Calculated ionisation energy, mean nearest-neighbour distance, surface energy and electron affinity for films that contain tellurium

For 12 films that contain tellurium, the ionisation energy, mean nearest-neighbour distance, surface energy and electron affinity were calculated with PBEsol using GPAW 26.7.0. The values are given below.

| crystal | crystal structure | film | ionisation energy (eV) | mean nearest-neighbour distance (Å) | surface energy (J/m²) | electron affinity (eV) |
|---|---|---|---|---|---|---|
| TeO2(001) | P4_32_12 | 5.6 Å | 5.9 | 1.89 | 0.974 | 4.879 |
| Cd2TeS(11-20) | P3m1 | 4.3 Å | 5.8 | 2.52 | 0.222 | 3.478 |
| In2Te5(100) | I4/m | 8.0 Å | 5.4 | 2.76 | 0.239 | 4.152 |
| GaInTe5(100) | I-4 | 7.9 Å | 5.3 | 2.67 | 0.237 | 4.138 |
| Zn2HgTe3(11-20) | P3m1 | 4.4 Å | 5.3 | 2.59 | 0.216 | 3.379 |
| CdTe(10-10) | wurtzite | 15.9 Å | 5.3 | 2.77 | 0.243 | 4.157 |
| InTlTe2(101) | I4/mcm | 5.4 Å | 4.9 | 2.90 | 0.210 | 4.044 |
| InCuTe2(110) | I-42d | 6.5 Å | 4.8 | 2.57 | 0.356 | 4.586 |
| PtTe2(10-10) | CdI2 type | 3.5 Å | 4.7 | 2.61 | 0.415 | 4.282 |
| CdPbTe2(11-20) | R-3m | 6.6 Å | 4.6 | 2.90 | 0.438 | 4.557 |
| CsInTe3(010) | P2_1/c | 6.6 Å | 4.5 | 2.97 | 0.114 | 2.854 |
| K4TeSe(11-20) | R-3m | 5.6 Å | 3.6 | 3.21 | 0.215 | 1.698 |

A higher ionisation energy mostly goes together with a smaller mean nearest-neighbour distance in this table. Exceptions exist, such as In2Te5(100) compared with InCuTe2(110). The ionisation energy of In2Te5(100) (5.4 eV) is higher than that of InCuTe2(110) (4.8 eV), but its mean nearest-neighbour distance (2.76 Å) is larger than 2.57 Å. Of all entries, TeO2(001) has the highest ionisation energy, at 5.9 eV, while K4TeSe(11-20) has the lowest ionisation energy, at 3.6 eV.